For 21 films with (100) faces, the electron affinity, minimum direct gap and ionisation energy listed in the table are results of calculations carried out with VASP at the LDA level. All crystals were first relaxed at the PBEsol level, and these structures were then used throughout.

```
crystal           crystal structure                    film  electron affinity (eV)  minimum direct gap (eV)  ionisation energy (eV)
IrWO4(100)                  P-42_1m                   9.2 Å                     5.5                     0.27                   5.675
ThHfAg2P2O2(100)                  –  8 Å, Hf at the surface                     4.1                     0.30                   4.251
ScBSe3(100)                   I-4m2                   3.6 Å                     4.9                     0.42                   5.299
Al3As2P(100)                  I-4m2                   6.0 Å                     5.3                     0.51                   5.598
Al5As4P(100)                   Imm2                   6.0 Å                     5.3                     0.51                   5.561
Ag2SnTe3(100)                  Imm2                   4.6 Å                     4.4                     0.61                   5.014
GeSnO4(100)                       –  10 Å, O at the surface                     7.4                     0.61                   8.064
Al4GaAs5(100)                   I-4                  18.0 Å                     4.5                     0.67                   5.144
BaCdAsF(100)                 P4/nmm                  10.9 Å                     3.0                     0.86                   3.810
GaIn2As3(100)                 I-4m2                   4.2 Å                     4.2                     1.05                   5.241
MgZnHgTe3(100)                 Imm2                  11.2 Å                     4.3                     1.12                   5.375
LaTeF(100)                   P4/nmm                  10.6 Å                     3.4                     1.15                   4.518
Y2TeO2(100)                  I4/mmm                   3.9 Å                     3.5                     1.18                   4.697
HfSnO4(100)                    Cmmm                  13.6 Å                     6.4                     1.52                   7.836
Ga3AsP2(100)                  I-4m2                   3.9 Å                     3.9                     1.62                   5.475
AlIn2P3(100)                  I-4m2                   4.1 Å                     4.0                     1.83                   5.662
GeO2(100)                    rutile                  11.1 Å                     6.7                     1.96                   8.685
MgGeO3(100)                    Pnma                  10.3 Å                     4.6                     2.12                   6.686
LiGaS2(100)                  Pna2_1                   9.8 Å                     3.9                     2.37                   6.246
LaNbSi2O8(100)                I-4m2                  10.3 Å                     4.8                     2.51                   7.263
BaIF(100)                    P4/nmm                  13.8 Å                     1.7                     3.67                   5.375
```

The data suggest that the electron affinity is generally larger in crystals whose ionisation energy is higher. One pair that goes against it is LiGaS2(100) and ScBSe3(100). Although LiGaS2(100) has the higher ionisation energy, 6.246 eV compared with 5.299 eV, its electron affinity of 3.9 eV is smaller than the 4.9 eV of ScBSe3(100). A similar exception appears for BaIF(100) and ThHfAg2P2O2(100). Here BaIF(100) shows the higher ionisation energy (5.375 eV versus 4.251 eV), and yet the electron affinity of BaIF(100), 1.7 eV, is smaller than the 4.1 eV obtained for ThHfAg2P2O2(100). A similar ionisation energy does not guarantee a similar electron affinity: ScBSe3(100) and BaIF(100), with 5.299 eV and 5.375 eV, have electron affinities of 4.9 eV and 1.7 eV. The electron affinity spans the range from 1.7 eV for BaIF(100) to 7.4 eV for GeSnO4(100).